### A comparison of distance to the site's neighbours and maximum atomic spin moment across point defects in crystals that contain potassium

The distance to the site's neighbours and maximum atomic spin moment of 7 point defects in crystals that contain potassium are given in the table below. None of these values is measured: each was calculated with PBE in SIESTA 5.4.2.

| crystal | crystal structure | defect | mean distance to neighbours (Å) | max. spin moment of an atom (μB) |
|---|---|---|---|---|
| K2Te | Immm | Sb-doped, +1% biaxial strain in the (110) plane, cell of 24 atoms | 3.6186 | 0.70 |
| K5Br2Cl3 | C2/m | 11.1% S | 3.2644 | 0.91 |
| KMgF3 | cubic perovskite | 12.5% Bi | 2.3101 | 0.38 |
| K6BrCl5 | C2/m | 10% S | 3.2313 | 0.84 |
| K2CaC2O6 | R-3m | 25% Sr | 2.7515 | 0.23 |
| KMnP | P4/nmm | 12.5% Rb, −1.5% biaxial strain in the (001) plane | 3.3485 | 1.89 |
| KSrCO3F | Amm2 | Bi-doped, +2% biaxial strain in the (11-20) plane, cell of 28 atoms | 2.6518 | 0.57 |

On the whole, crystals with a larger distance to the site's neighbours also have a larger maximum atomic spin moment, although the pattern is not perfect. Sb-doped K2Te goes against this. Its distance to the site's neighbours is larger than that of K5Br2Cl3 with 11.1% S (3.6186 Å against 3.2644 Å), yet its maximum atomic spin moment is smaller (0.70 μB against 0.91 μB). KMnP with 12.5% Rb comes out with the largest maximum atomic spin moment in the table, 1.89 μB, whilst K2CaC2O6 with 25% Sr has the smallest maximum atomic spin moment, 0.23 μB.